Crystals of space group R-3c, with mean nearest-neighbour distance and Poisson's ratio

Listed: mean nearest-neighbour distance and Poisson's ratio of 12 crystals of space group R-3c, computed with r2SCAN in VASP 6.6.1.

```
crystal  mean nearest-neighbour distance (Å)  Poisson's ratio
Sr3As2                                3.0822            0.309
La2O3                                 2.3984            0.327
InF3                                  2.0825            0.147
LaAlO3                                2.0253            0.313
Ga2O3                                 1.9325            0.309
TeO3                                  1.9138            0.116
WO3                                   1.9058            0.033
CdSiO3                                1.9010            0.285
Al2O3                                 1.8554            0.234
SeO3                                  1.8127            0.120
AlF3                                  1.8007            0.004
SO3                                   1.6714            0.086
```

Where the Poisson's ratio is higher, the mean nearest-neighbour distance is usually larger as well. Against this trend, the mean nearest-neighbour distance of Al2O3 (1.8554 Å) is smaller than that of TeO3 (1.9138 Å), even though the Poisson's ratio of Al2O3 (0.234) is higher than that of TeO3 (0.116).